**Project table of films that contain cadmium with electron affinity and band gap**

This table holds the electron affinity and band gap for 9 films that contain cadmium. None of it is measured: the numbers were computed with PBEsol, using VASP.

| crystal | crystal structure | film | electron affinity (eV) | band gap (eV) |
|---|---|---|---|---|
| Cd4BiPCl2(11-20) | – | 9 Å, Bi at the surface | 4.1 | 0.669 |
| Cd4AsPCl2(11-20) | – | 9 Å, As at the surface | 4.4 | 0.842 |
| Cd3Hg2Se5(100) | I-4m2 | 8.7 Å | 4.6 | 0.949 |
| ZnCdHgTe3(100) | Imm2 | 6.7 Å | 3.9 | 1.148 |
| Cd2PCl(11-20) | P3m1 | 6.5 Å | 4.3 | 1.170 |
| CdHgS2(100) | Pna2_1 | 3.6 Å | 4.1 | 1.424 |
| CdGeSnO4(010) | – | 10 Å, Ge at the surface | 4.6 | 1.446 |
| ZnCd2Te3(100) | I-4m2 | 6.7 Å | 3.7 | 1.486 |
| Cd3Br4F2(100) | I4/mmm | 7.9 Å | 4.8 | 2.327 |

Plotting the electron affinity against the band gap for this set gives no clear pattern. The largest electron affinity belongs to Cd3Br4F2(100), with 4.8 eV, and the smallest electron affinity to ZnCd2Te3(100), with 3.7 eV.